The numbers below are calculated, not measured: volume per atom and minimum optical phonon frequency for 9 crystals of space group P4/mmm, obtained with PBEsol in GPAW 26.7.0.

| crystal | volume per atom (Å³) | min. optical phonon at Γ (cm⁻¹) |
|---|---|---|
| Fe2CoPd | 12.2 | 125 |
| Zr2AgPt | 18.8 | 63 |
| HfTiGe2 | 18.3 | 76 |
| NiIrSi4 | 14.2 | 131 |
| MgGeTeSe | 23.3 | -100 |
| CdSnSe2 | 24.1 | 41 |
| ZrCrN2 | 10.5 | 158 |
| MgScHC | 11.4 | 179 |
| NbCo2Ir | 12.7 | 152 |

There is a general tendency for the volume per atom to be smaller when the minimum optical phonon frequency is higher, but it is a tendency, not a strict rule. NiIrSi4 and Fe2CoPd go against the trend. The minimum optical phonon frequency is higher for NiIrSi4 (131 cm⁻¹ versus 125 cm⁻¹), but the volume per atom of NiIrSi4 (14.2 Å³) is larger than that of Fe2CoPd (12.2 Å³). If you sort by volume per atom, CdSnSe2 comes out on top with 24.1 Å³ and ZrCrN2 at the bottom with 10.5 Å³.

In the phonon table, a negative frequency is how an imaginary frequency is reported. An imaginary mode tells you that the structure is not stable in this form.